# Computed density and volume per atom, crystals that contain silver

Calculated values of density and volume per atom follow for 10 crystals that contain silver. Method: LDA. Program: VASP. Mean atomic mass is taken from the formula rather than calculated.

| crystal | structure | density (g/cm³) | volume per atom (Å³) | mean atomic mass (u) |
|---|---|---|---|---|
| AgB2 | P6/mmm | 7.15 | 10.0 | 43 |
| ZnAg | CsCl type | 9.85 | 14.6 | 87 |
| LaAg | CsCl type | 7.99 | 25.6 | 123 |
| SrAgO3 | cubic perovskite | 6.43 | 12.6 | 49 |
| ZnAg | P4/mmm | 9.78 | 14.7 | 87 |
| Zn3Ag | Cu3Au type | 9.00 | 14.0 | 76 |
| InAg | CsCl type | 9.58 | 19.3 | 111 |
| Ag2O | Pn-3m | 7.71 | 16.6 | 77 |
| LaAgSb2 | P4/nmm | 8.16 | 24.9 | 123 |
| LaAgS2 | P4/mmm | 5.83 | 22.1 | 78 |

The volume per atom ranges from 10.0 Å³ for AgB2 to 25.6 Å³ for LaAg. Crystals with a higher mean atomic mass mostly have a larger volume per atom as well. One exception: ZnAg (CsCl type) has a higher mean atomic mass than Ag2O, 87 u against 77 u, but a smaller volume per atom, 14.6 Å³ against 16.6 Å³. Taking the 3 crystals that contain lanthanum, the volume per atom averages 24.2 Å³, against 14.5 Å³ for the remainder.